Calculated values of the longitudinal speed of sound and elastic constant C11 are presented for 12 crystals of two elements. The calculations were carried out with MACE 0.3.16 at the MACE-MPA-0 level.

| crystal | structure | longitudinal speed of sound (km/s) | C11 (GPa) |
|---|---|---|---|
| IrO2 | Pa-3 | 5.9 | 406 |
| PtRu5 | P-6m2 | 6.4 | 611 |
| RuSi | P2_13 | 6.5 | 300 |
| CsP2 | cubic Laves | 4.3 | 123 |
| Ti5Ru3 | P4/mmm | 6.3 | 358 |
| YAg | CsCl type | 3.9 | 92 |
| CeO | rock salt | 5.7 | 310 |
| Co3Ni | P4/mmm | 6.3 | 383 |
| Nb3W | P4/mmm | 4.7 | 347 |
| MnB2 | P6/mmm | 8.9 | 567 |
| ZrRu | CsCl type | 5.6 | 335 |
| Co3Ag | Cu3Au type | 5.3 | 222 |

Of the crystals considered, MnB2 has the highest longitudinal speed of sound, at 8.9 km/s, whereas YAg has the lowest, at 3.9 km/s. On the whole, the data show a positive tendency, with a higher longitudinal speed of sound mostly found alongside a higher elastic constant C11. Comparing IrO2 with RuSi illustrates a departure from the trend. With an elastic constant C11 of 406 GPa against 300 GPa, IrO2 might be expected to follow the pattern, yet its longitudinal speed of sound of 5.9 km/s is lower than the 6.5 km/s found for RuSi.